## Results for crystals of two elements: density of states near the Fermi level and net spin moment per atom

Calculations with HSE06 in the unnamed code gave the density of states near the Fermi level and net spin moment per atom of the 11 crystals of two elements shown below. The crystal structures were relaxed beforehand with PBEsol.

| crystal | DOS within 0.2 eV of the Fermi level (states/eV per atom) | net moment per atom (μB) |
|---|---|---|
| MnGa4 (Im-3m) | 0.223 | 0.173 |
| AlNi3 (Cu3Au type) | 0.212 | 0.301 |
| CoAg (R-3m) | 0.490 | 1.022 |
| CoCu (CsCl type) | 0.408 | 1.075 |
| CoW (CsCl type) | 0.432 | 1.218 |
| MnB (Cmcm) | 0.265 | 1.248 |
| Mn3Al (P6_3/mmc) | 0.321 | 2.463 |
| FeCo (CsCl type) | 0.160 | 2.471 |
| Mn3Ga (P6_3/mmc) | 0.396 | 2.487 |
| Fe3Co2 (I4/mmm) | 0.182 | 2.517 |
| Mn3Sn (P6_3/mmc) | 0.409 | 2.640 |

No clear relation between density of states near the Fermi level and net spin moment per atom is apparent in this table. Of all entries, Mn3Sn has the largest net spin moment per atom, at 2.640 μB. MnGa4 has the smallest, at 0.173 μB. With almost equal densities of states near the Fermi level, 0.408 states/eV per atom for CoCu and 0.409 states/eV per atom for Mn3Sn, the two crystals still differ markedly in net spin moment per atom: 1.075 μB against 2.640 μB.